**Mean nearest-neighbour distance and work function in a set of films that contain palladium**

The table gives calculated mean nearest-neighbour distance and work function for 12 films that contain palladium. The calculations were done in VASP at the PBEsol level.

\begin{tabular}{lrrrr}
\hline
crystal & crystal structure & film & mean nearest-neighbour distance (Å) & work function (eV) \\
\hline
PdIr(10-11) & R-3m & 9.4 Å & 2.645 & 5.24 \\
PdPtSi(100) & I-4m2 & 6.1 Å & 2.402 & 4.97 \\
Co2Pd(110) & I4/mmm & 9.2 Å & 2.401 & 4.91 \\
CoPd(100) & Pmmn & 4.0 Å & 2.408 & 4.66 \\
AuPd2Sn2(11-20) & P3m1 & 4.4 Å & 2.719 & 4.62 \\
InPd(110) & CsCl type & 9.2 Å & 2.750 & 4.57 \\
Cd3Au3Pd2(111) & – & 9 Å, Cd at the surface & 2.805 & 4.56 \\
Al2Pd(311) & antifluorite & 3.6 Å & 2.430 & 4.24 \\
CaPd2P2(100) & I4/mmm & 8.2 Å & 2.424 & 4.13 \\
LiPd(11-20) & WC type & 9.6 Å & 2.575 & 3.49 \\
LaInPd2(10-10) & P6\_3/mmc & 8.0 Å & 2.750 & 3.44 \\
K2PdO2(010) & Immm & 7.9 Å & 2.219 & 2.35 \\
\hline
\end{tabular}

The mean nearest-neighbour distance ranges from 2.219 Å for K2PdO2(010) up to 2.805 Å for Cd3Au3Pd2(111). Comparing the work function with the mean nearest-neighbour distance does not show a clear pattern for these crystals.